Films that contain tungsten, surface energy and mean nearest-neighbour distance

Below are the surface energy and mean nearest-neighbour distance of 8 films that contain tungsten. All values were calculated with SevenNet-l3i5, using SevenNet.

| crystal | crystal structure | film | surface energy (J/m²) | mean nearest-neighbour distance (Å) |
|---|---|---|---|---|
| TaW3(110) | Fm-3m | 4.5 Å | 2.962 | 2.67 |
| W3Mo(010) | Immm | 8.9 Å | 2.952 | 2.69 |
| NbW(010) | Cmme | 4.6 Å | 2.865 | 2.70 |
| Co2ReWP2(100) | Pmn2_1 | 7.6 Å | 1.854 | 2.28 |
| WSi2(110) | I4/mmm | 6.8 Å | 1.712 | 2.52 |
| VWMoSi6(100) | Fmm2 | 4.5 Å | 1.345 | 2.59 |
| WMoN2(11-20) | P3m1 | 8.8 Å | 1.215 | 1.98 |
| WP2(010) | Cmc2_1 | 22.3 Å | 0.791 | 2.28 |

The mean nearest-neighbour distance ranges from 1.98 Å for WMoN2(11-20) to 2.70 Å for NbW(010). In most cases, a crystal whose mean nearest-neighbour distance is larger also has a higher surface energy. NbW(010) and TaW3(110) run against this tendency. NbW(010) has the larger mean nearest-neighbour distance, 2.70 Å against 2.67 Å, but its surface energy, 2.865 J/m², is lower than the 2.962 J/m² of TaW3(110).